Data set: mean nearest-neighbour distance and ionisation energy of sheets that contain tin

For 9 sheets that contain tin, we report the mean nearest-neighbour distance and ionisation energy as obtained from calculations with PBE+D3(BJ), run in GPAW 26.7.0.

```
crystal                   form  mean nearest-neighbour distance (Å)  ionisation energy (eV)
SnS2        parallel, S over S                                2.579                    6.74
Pt2SnS6           single layer                                2.416                    6.41
Zr2PtSnS8         single layer                                2.473                    6.34
Hf2TiSnS8             2 layers                                2.494                    6.32
ZrTi2SnS8         single layer                                2.450                    6.19
HfSn2SeS5             2 layers                                2.578                    6.16
Sn4TeSe4S3            2 layers                                2.671                    5.83
HfSn2Se6          single layer                                2.702                    5.81
GeSn3Se8              2 layers                                2.661                    5.78
```

The mean nearest-neighbour distance is largest for HfSn2Se6, with 2.702 Å, and smallest for Pt2SnS6, with 2.416 Å. Looking at the mean nearest-neighbour distance and the ionisation energy side by side, one tends to fall as the other rises: a larger mean nearest-neighbour distance mostly comes with a lower ionisation energy. One departure from this trend is SnS2: its mean nearest-neighbour distance of 2.579 Å is larger than that of ZrTi2SnS8 (2.450 Å), yet its ionisation energy, 6.74 eV, is higher than the 6.19 eV of ZrTi2SnS8.